Comparing net spin moment per atom and density of states near the Fermi level across films with (10-10) faces

The net spin moment per atom and density of states near the Fermi level shown below were not measured but calculated, with PBEsol in the unnamed plane-wave code, for 15 films with (10-10) faces.

```
crystal             crystal structure                     film  net moment per atom (μB)  DOS within 0.2 eV of the Fermi level (states/eV per atom)
Co(10-10)                         hcp                   12.8 Å                      1.65                                                      0.881
Fe2Co3Ge(10-10)                 P-3m1                   10.3 Å                      1.58                                                      0.679
CrFe2(10-10)                        –  10 Å, Fe at the surface                      1.30                                                      1.076
Mn2P(10-10)                     P-62m                   15.6 Å                      1.22                                                      0.863
MnPdGe(10-10)                       –  10 Å, Pd at the surface                      1.18                                                      0.459
Cr3Fe4Ni2(10-10)                    –  10 Å, Ni at the surface                      0.81                                                      1.260
RbFeCl3(10-10)               P6_3/mmc                   12.2 Å                      0.80                                                      0.607
Ni(10-10)                         hcp                   12.7 Å                      0.66                                                      1.894
Ti2Cr2Sb3As(10-10)                  –  14 Å, As at the surface                      0.61                                                      0.595
Cr2Ag3AuO4(10-10)                   –  10 Å, Au at the surface                      0.52                                                      0.302
Cr2GaC(10-10)                P6_3/mmc                    7.4 Å                      0.43                                                      0.868
Al2Co3Cu3(10-10)                 R-3m                    5.8 Å                      0.42                                                      0.928
Ba2TiMnSe6(10-10)               P-3m1                    6.0 Å                      0.28                                                      0.295
MnAl2Si(10-10)               P6_3/mmc                   10.3 Å                      0.25                                                      0.483
InNi3(10-10)                 P6_3/mmc                    4.6 Å                      0.24                                                      1.297
```

Knowing the density of states near the Fermi level of a crystal in this table does not tell us much about its net spin moment per atom, since the two show no clear relation here.